Listed here are shear modulus, mean nearest-neighbour distance and formation energy for 10 crystals of space group Pmmm. The values were obtained from calculations with PET-MAD-S 1.6 in UPET 0.3.1.

| crystal | shear modulus (GPa) | mean nearest-neighbour distance (Å) | formation energy (eV/atom) |
|---|---|---|---|
| MgAl3B8 | 125.4 | 1.94 | -0.119 |
| Sc2AlInN4 | 149.2 | 2.16 | -1.368 |
| YScIn2N4 | 114.6 | 2.31 | -0.997 |
| Ta4Si3Ge | 89.1 | 2.55 | -0.169 |
| Ta2NbAl12W | 100.1 | 2.70 | -0.364 |
| BaLaAu10 | 8.1 | 2.87 | -0.409 |
| CsKCa2P2 | 14.6 | 3.09 | -0.692 |
| CsKCa2As2 | 13.2 | 3.16 | -0.768 |
| RbPbIBrCl | 8.3 | 3.17 | -1.495 |
| CsKCa2Sb2 | 9.8 | 3.35 | -0.700 |

Of the listed crystals, Sc2AlInN4 has the highest shear modulus, at 149.2 GPa, and BaLaAu10 the lowest, at 8.1 GPa. In general, the shear modulus is lower where the mean nearest-neighbour distance is larger. Not all crystals follow this pattern. For CsKCa2As2, the mean nearest-neighbour distance is 3.16 Å and thus larger than the 2.87 Å of BaLaAu10, while the shear modulus of CsKCa2As2 (13.2 GPa) is higher than that of BaLaAu10 (8.1 GPa). Among the listed crystals, 3 contain aluminium. Their mean shear modulus is 124.9 GPa, compared with 36.8 GPa for the rest.